**A table of crystals that contain lithium with their band gap, density and volume per atom**

The table below listed the band gap, density and volume per atom of 16 crystals that contain lithium, all calculated with PBE in CP2K 2026.2.

| crystal | band gap (eV) | density (g/cm³) | volume per atom (Å³) |
|---|---|---|---|
| Li2ICl (R-3m) | 3.36 | 3.29 | 22.26 |
| Li6MoSiO8 (Pm) | 2.51 | 2.76 | 11.02 |
| Li4NCl (R-3m) | 1.88 | 1.66 | 12.84 |
| NaLiPdH4 (I-4m2) | 1.81 | 2.82 | 11.83 |
| Na2Li2SeO (R-3m) | 1.10 | 2.35 | 18.20 |
| LiCuO (Cmme) | 1.06 | 3.74 | 12.82 |
| BaLi4N2 (I4_1/amd) | 0.74 | 2.96 | 15.50 |
| LiGaO2 (P4/mmm) | 0.60 | 5.14 | 8.77 |
| Li2Mg2CO (R3m) | 0.00 | 2.10 | 11.94 |
| LiMg2Tl (Heusler) | 0.00 | 4.94 | 21.85 |
| LiGaCo2O4 (C2/m) | 0.00 | 5.38 | 9.97 |
| LiPt (CsCl type) | 0.00 | 13.01 | 12.89 |
| LiIr (WC type) | 0.00 | 12.23 | 13.52 |
| LiPt7 (Fm-3m) | 0.00 | 18.77 | 15.18 |
| Li5Sn2 (R-3m) | 0.00 | 3.47 | 18.60 |
| Li4SiSnP4 (Amm2) | 0.00 | 2.66 | 18.66 |

Of all entries, Li2ICl had the largest volume per atom (22.26 Å³) and LiGaO2 the smallest volume per atom (8.77 Å³). In this table, the band gap and the volume per atom showed no clear relation to each other.